Given below are elastic constant C12, elastic constant C13 and elastic constant C33 of 8 crystals that contain nitrogen, as calculated with PW91 using GPAW.

```
crystal  structure  C12 (GPa)  C13 (GPa)  C33 (GPa)
ScAlN2      P4/mmm       51.6     131.68        376
YAlN2       P4/mmm       62.4     100.07        339
ScGaN2      P4/mmm       63.9     126.05        324
ScInN2      P4/mmm       68.2     122.31        280
InN       wurtzite       95.4      77.01        215
AlN       wurtzite      130.0      99.85        358
GaN       wurtzite      130.2      96.96        358
BN        wurtzite      130.8      59.11       1016
```

A tendency is seen: as the elastic constant C12 rises, the elastic constant C13 mostly falls. Compare ScGaN2 (elastic constant C12 63.9 GPa, elastic constant C13 126.05 GPa) with YAlN2 (elastic constant C12 62.4 GPa, elastic constant C13 100.07 GPa). ScGaN2 has the higher elastic constant C12, yet the higher elastic constant C13. Going down a group in the series BN 130.8 GPa, AlN 130.0 GPa, GaN 130.2 GPa, InN 95.4 GPa, the elastic constant C12 does not change in one direction only.